We calculate the minimum direct gap and formation energy of 8 crystals of space group C2/c that contain germanium. We use PBE and run the calculations in VASP. The table below shows the results. The mean atomic mass is not a calculated result. It follows from the formula alone.

| crystal | minimum direct gap (eV) | formation energy (eV/atom) | mean atomic mass (u) |
|---|---|---|---|
| Si2GeO6 | 3.47 | -2.3253 | 25 |
| K2GeO3 | 2.56 | -1.6049 | 33 |
| GeO2 | 3.39 | -1.5889 | 35 |
| Ga2Ge2O7 | 2.49 | -1.7091 | 36 |
| Si2Ge | 0.47 | 0.0245 | 43 |
| NaLiGe2 | 0.64 | 0.0350 | 44 |
| Si5Ge3 | 0.74 | 0.0147 | 45 |
| GeSnO3 | 1.71 | -1.4465 | 48 |

- The minimum direct gap and the formation energy tend to move in opposite directions. A larger minimum direct gap usually goes with a lower formation energy.
- Ga2Ge2O7 has a minimum direct gap of 2.49 eV and a formation energy of -1.7091 eV/atom. GeO2 has a larger minimum direct gap, 3.39 eV. Its formation energy, -1.5889 eV/atom, is nonetheless higher. This pair goes against the trend.
- The minimum direct gap of Si2GeO6 is 3.47 eV. This is the largest value here. The smallest value belongs to Si2Ge, at 0.47 eV.
- The 5 crystals that contain oxygen have a mean minimum direct gap of 2.72 eV. The others have a mean of 0.62 eV.